## Table of maximum zone-centre phonon frequency without LO shift, shear modulus, Debye temperature and electron–phonon coupling constant for crystals of three elements

The table contains 16 crystals of three elements together with their maximum zone-centre phonon frequency without LO shift, shear modulus, Debye temperature and electron–phonon coupling constant, which were calculated with PBEsol in the unnamed code.

<table>
<tr><th>crystal</th><th>structure</th><th>max. phonon at Γ, no LO shift (cm⁻¹)</th><th>shear modulus (GPa)</th><th>elastic Debye temperature (K)</th><th>electron–phonon coupling λ</th></tr>
<tr><td>Ba3MgO</td><td>Pm-3m</td><td>138.42</td><td>13</td><td>174.9</td><td>0.69</td></tr>
<tr><td>AlCu2Ag</td><td>P-3m1</td><td>322.34</td><td>45</td><td>331.9</td><td>0.26</td></tr>
<tr><td>TiAlAg</td><td>I4mm</td><td>307.93</td><td>62</td><td>413.6</td><td>0.17</td></tr>
<tr><td>AlCo2Ge2</td><td>P-3m1</td><td>359.09</td><td>73</td><td>445.9</td><td>0.18</td></tr>
<tr><td>Al3CuPt</td><td>P3m1</td><td>374.84</td><td>75</td><td>425.4</td><td>0.22</td></tr>
<tr><td>TaVW2</td><td>P4/mmm</td><td>268.24</td><td>83</td><td>305.4</td><td>0.41</td></tr>
<tr><td>AlCuRh2</td><td>Pmm2</td><td>333.14</td><td>90</td><td>438.6</td><td>0.25</td></tr>
<tr><td>V2GaC</td><td>R-3m</td><td>731.65</td><td>98</td><td>565.2</td><td>0.32</td></tr>
<tr><td>Ti3MoSi2</td><td>Fmm2</td><td>465.06</td><td>116</td><td>615.2</td><td>0.42</td></tr>
<tr><td>ZrTi3N2</td><td>Amm2</td><td>619.75</td><td>118</td><td>647.3</td><td>0.36</td></tr>
<tr><td>TiTa2Si6</td><td>C222</td><td>417.04</td><td>146</td><td>596.8</td><td>0.17</td></tr>
<tr><td>VMoC</td><td>P3m1</td><td>685.47</td><td>155</td><td>657.8</td><td>0.29</td></tr>
<tr><td>HfTi2C3</td><td>I4/mmm</td><td>676.63</td><td>185</td><td>718.2</td><td>0.20</td></tr>
<tr><td>TaNb3N4</td><td>P-6m2</td><td>668.42</td><td>215</td><td>691.3</td><td>0.19</td></tr>
<tr><td>TaNbC2</td><td>P4/nmm</td><td>637.24</td><td>218</td><td>652.9</td><td>0.81</td></tr>
<tr><td>Ta3MoN4</td><td>P-6m2</td><td>626.27</td><td>224</td><td>608.2</td><td>0.54</td></tr>
</table>

For TaNb3N4 and TaNbC2, the shear modulus was nearly equal, 215 GPa against 218 GPa, yet the electron–phonon coupling constant differed clearly, 0.19 against 0.81. No clear relation between shear modulus and electron–phonon coupling constant could be seen in this table.